Crystals of space group R-3m: band gaps

Quantum ESPRESSO calculations with WC gave the band gaps of the 11 crystals of space group R-3m set out in the table. Before these calculations, all structures were relaxed with r2SCAN. The mean atomic mass is not a calculated result. It follows directly from the formula.

```
crystal,band gap (eV),mean atomic mass (u)
B,1.491,11
Sc3Zn2AlO8,3.151,30
CdCN2,2.221,38
CaZrN2,0.407,40
CdSiN2,0.000,42
Zr3N4,1.030,47
CdGeN2,0.000,53
Hf2Mo2CN3,0.000,75
Hf3Nb2N5,0.000,79
ZrPbN2,0.162,82
In,0.000,115
```

Averaged over the 8 crystals that contain nitrogen, the band gap is 0.478 eV. For the remainder the average is 1.547 eV. Taken across the table, the crystals with the larger band gap mostly show the lower mean atomic mass. ZrPbN2 goes against this: its band gap is larger than that of CdSiN2 (0.162 eV against 0.000 eV), yet its mean atomic mass is higher (82 u against 42 u).